### Calculated surface energy and mean nearest-neighbour distance of films that contain nickel

This table gives the surface energy and mean nearest-neighbour distance of 19 films that contain nickel. The figures were calculated, using PET-OMat-S within UPET 0.3.1.

```
crystal	crystal structure	film	surface energy (J/m²)	mean nearest-neighbour distance (Å)
NiSeS(001)	P2_1/c	8.6 Å	0.22	2.29
MnNiP(010)	Pnma	3.4 Å	1.68	2.29
CoNiIrSi6(11-20)	P3m1	3.9 Å	1.34	2.30
Co2NiSi6(100)	Immm	7.6 Å	1.54	2.31
Ni2SiGe(010)	Pmn2_1	15.8 Å	1.54	2.33
NiSi2(111)	fluorite	15.7 Å	1.11	2.33
Ni2Ge(10-10)	P6_3/mmc	3.5 Å	1.52	2.37
CoNiCu(11-20)	P3m1	5.0 Å	2.17	2.39
HfNiSi2(100)	Pmn2_1	3.9 Å	1.39	2.40
Ni3Ge(311)	Cu3Au type	5.3 Å	1.98	2.40
Fe2Ni3(100)	C2/m	3.6 Å	2.31	2.42
LaNi2As2(100)	P4/nmm	4.3 Å	0.81	2.45
Fe2NiRu(110)	P4/mmm	6.3 Å	2.14	2.46
AlNiCu(100)	I4mm	4.4 Å	1.95	2.46
Ni5Pd(100)	C2/m	12.4 Å	2.12	2.48
NiTe2(10-10)	CdI2 type	13.3 Å	0.42	2.54
MnNiTe2(11-20)	R-3m	7.6 Å	0.43	2.60
YNi(001)	Pnma	11.0 Å	1.16	2.61
Al3NiAg2(110)	P4/mmm	8.4 Å	1.02	2.63
```

We find no clear pattern linking the mean nearest-neighbour distance to the surface energy in this set. The highest surface energy in the table belongs to Fe2Ni3(100), at 2.31 J/m², and the lowest to NiSeS(001), at 0.22 J/m².